Here are the electron affinity, minimum direct gap and mean nearest-neighbour distance of 10 films with (001) faces, as obtained from PBEsol calculations with Quantum ESPRESSO 7.5.

```
crystal        crystal structure                    film  electron affinity (eV)  minimum direct gap (eV)  mean nearest-neighbour distance (Å)
Al4GeO8(001)                C2/m                   7.6 Å                   4.794                     1.87                               1.7875
TiGeO4(001)               I4_1/a                  10.2 Å                   4.670                     2.76                               1.8354
MoPbO4(001)               I4_1/a                   9.0 Å                   4.469                     2.60                               1.9002
TaInO4(001)                 P2/c                   5.2 Å                   4.148                     2.80                               1.9088
AlGaInN3(001)               P2_1                  14.7 Å                   4.545                     1.60                               1.9166
BaWO4(001)                I4_1/a                   9.4 Å                   2.409                     4.59                               1.9349
GaN(001)                       –  8 Å, Ga at the surface                   4.407                     1.96                               2.0893
InAuCl2(001)                   –  9 Å, Au at the surface                   3.807                     3.00                               2.4173
Cd2P3I(001)                 C2/c                   3.7 Å                   3.681                     1.40                               2.4289
KI(001)                        –  10 Å, K at the surface                   1.717                     3.99                               3.4738
```

Al4GeO8(001) sits at the low end with a mean nearest-neighbour distance of 1.7875 Å, and KI(001) at the high end with 3.4738 Å. There is a tendency for the electron affinity to be smaller where the mean nearest-neighbour distance is larger. InAuCl2(001) and BaWO4(001) go against this: the mean nearest-neighbour distance of InAuCl2(001) is larger (2.4173 Å against 1.9349 Å), yet its electron affinity is larger (3.807 eV against 2.409 eV).